### Longitudinal speed of sound, maximum atomic spin moment, Poisson's ratio and elastic constant C12 across crystals that contain oxygen

Using the unnamed code and PBEsol, the longitudinal speed of sound, maximum atomic spin moment, Poisson's ratio and elastic constant C12 were calculated for 10 crystals that contain oxygen, as listed in the table below.

```
crystal     structure  longitudinal speed of sound (km/s)  max. spin moment of an atom (μB)  Poisson's ratio  C12 (GPa)
Ba2TiFeO6      P4/mmm                                6.86                             2.584           0.2300     102.24
BaSrMn2O6       Fm-3m                                7.27                             2.374           0.2374     113.86
Ba2AlOsO6       Fm-3m                                6.16                             1.101           0.2619     125.98
Sr3Ti2RuO9      P-3m1                                7.66                             1.014           0.2631     116.12
Y2Mn2O7         Fd-3m                                8.08                             2.452           0.2695     137.47
Lu2Mn2O7        Fd-3m                                6.78                             2.449           0.2713     139.66
MgCr2O4        spinel                                8.00                             2.404           0.3271     154.00
Sr2LaRuO6         R-3                                5.57                             1.507           0.3529     109.97
Ga2CuO4        spinel                                6.31                             0.606           0.3846     168.14
TiNi4PbO8       F-43m                                5.77                             1.447           0.3961     148.96
```

Ga2CuO4 has the highest elastic constant C12 in the table, at 168.14 GPa, and Ba2TiFeO6 the lowest, at 102.24 GPa. A higher Poisson's ratio tends to come with a higher elastic constant C12 in this table. It does not hold for Sr2LaRuO6 and Ba2AlOsO6. Here the crystal with the higher Poisson's ratio, Sr2LaRuO6 (0.3529 against 0.2619), is also the one whose elastic constant C12 is lower (109.97 GPa against 125.98 GPa). On average, the elastic constant C12 comes to 113.32 GPa for the 3 crystals that contain strontium and to 139.49 GPa for the remaining ones.